**Table of ionisation energy and band gap, films with (11-20) faces**

Below are 8 films with (11-20) faces with their ionisation energy and band gap. Each value was computed in PySCF 2.15.1 at the LDA level. Relaxation of the structures preceded these runs and used r2SCAN.

| crystal | crystal structure | film | ionisation energy (eV) | band gap (eV) |
|---|---|---|---|---|
| Ba2TlPCl2(11-20) | P-6m2 | 8.9 Å | 3.109 | 0.394 |
| KBiS2(11-20) | R-3m | 6.1 Å | 4.391 | 0.736 |
| InBiTe2(11-20) | R-3m | 4.5 Å | 4.705 | 0.557 |
| PdTeSe(11-20) | P3m1 | 3.9 Å | 4.783 | 0.545 |
| GeTe(11-20) | R3m | 4.2 Å | 5.062 | 0.624 |
| In4CdSb4S(11-20) | R3m | 4.5 Å | 5.101 | 1.191 |
| KInS2(11-20) | R-3m | 3.9 Å | 5.399 | 2.479 |
| Cd2TeSe(11-20) | P3m1 | 8.9 Å | 5.765 | 1.411 |

The ionisation energy spans from 3.109 eV for Ba2TlPCl2(11-20) to 5.765 eV for Cd2TeSe(11-20). In most cases, where the ionisation energy is higher, the band gap is larger. Compare PdTeSe(11-20) and KBiS2(11-20). PdTeSe(11-20) has the higher ionisation energy, 4.783 eV against 4.391 eV. Its band gap, 0.545 eV, is still smaller than the 0.736 eV of KBiS2(11-20).